Work function and density of states near the Fermi level: films with (11-20) faces

We calculated the work function and density of states near the Fermi level of 16 films with (11-20) faces with r2SCAN+rVV10, using VASP. The table collects the results. Structure relaxation was done separately, with PBEsol.

```
crystal           crystal structure                    film  work function (eV)  DOS within 0.2 eV of the Fermi level (states/eV per atom)
ZrWN2(11-20)                  P-6m2                   3.6 Å                3.02                                                       0.46
Zr2InC(11-20)              P6_3/mmc                   8.3 Å                3.15                                                       0.72
Zr2Hf2C3N(11-20)               R-3m                   6.5 Å                3.20                                                       0.31
TiMoC(11-20)                   P3m1                   4.5 Å                3.59                                                       0.72
CaSi2(11-20)                   R-3m                   3.9 Å                3.68                                                       0.44
NbN(11-20)                  WC type                   8.8 Å                4.23                                                       0.53
Si6SnC(11-20)                   R3m                  11.2 Å                4.27                                                       0.23
FeNi(11-20)                 WC type                   8.6 Å                4.29                                                       0.61
CrMoCN(11-20)                  P3m1                   4.2 Å                4.32                                                       0.58
WMoN2(11-20)                  P-6m2                   4.3 Å                4.36                                                       0.60
CoNi(11-20)                    R-3m                   7.3 Å                4.39                                                       1.01
VWCN(11-20)                     R3m                   9.0 Å                4.48                                                       0.53
W2MoN3(11-20)                 P-6m2                   8.5 Å                4.54                                                       0.45
TiTaSi2(11-20)                    –  7 Å, Si at the surface                4.67                                                       0.69
CoPtO2(11-20)                  R-3m                   8.4 Å                4.74                                                       0.38
MoSi3C4(11-20)                 P3m1                   7.7 Å                4.88                                                       0.23
```

Mean density of states near the Fermi level: 0.40 states/eV per atom for the 4 crystals that contain silicon, 0.57 states/eV per atom for all others. Between the density of states near the Fermi level and the work function there is no clear pattern here.